Crystals that contain niobium and their minimum optical phonon frequency, Young's modulus, elastic constant C13 and bulk modulus

We calculated the minimum optical phonon frequency, Young's modulus, elastic constant C13 and bulk modulus of 7 crystals that contain niobium with SevenNet-0, using SevenNet 0.13.0. The results are given in the table.

| crystal | structure | min. optical phonon at Γ (cm⁻¹) | Young's modulus (GPa) | C13 (GPa) | bulk modulus (GPa) |
|---|---|---|---|---|---|
| TiNbCN | P3m1 | 132 | 302 | 132.9 | 257.7 |
| Ti2NbAlC2 | P3m1 | 48 | 194 | 111.6 | 167.5 |
| HfTi3NbN5 | R3m | 84 | 269 | 222.8 | 263.6 |
| TiNb2Co8W | P3m1 | 59 | 138 | 165.0 | 213.0 |
| Nb2MnCoSb2 | R3m | 87 | 92 | 135.5 | 151.8 |
| TiNb2O6 | P-3m1 | 108 | 187 | 169.6 | 201.7 |
| TaNb2C3 | P-3m1 | 83 | 346 | 231.3 | 295.1 |

In general, a higher bulk modulus goes with a higher Young's modulus, with some exceptions. An exception is TiNb2Co8W. Its bulk modulus is higher than that of Ti2NbAlC2 (213.0 GPa against 167.5 GPa), but its Young's modulus is lower: 138 GPa against 194 GPa. The highest bulk modulus in the table is that of TaNb2C3, 295.1 GPa. The lowest is that of Nb2MnCoSb2, 151.8 GPa. Whether every crystal here can be made is not shown by calculations of this kind. Some of them exist only on paper.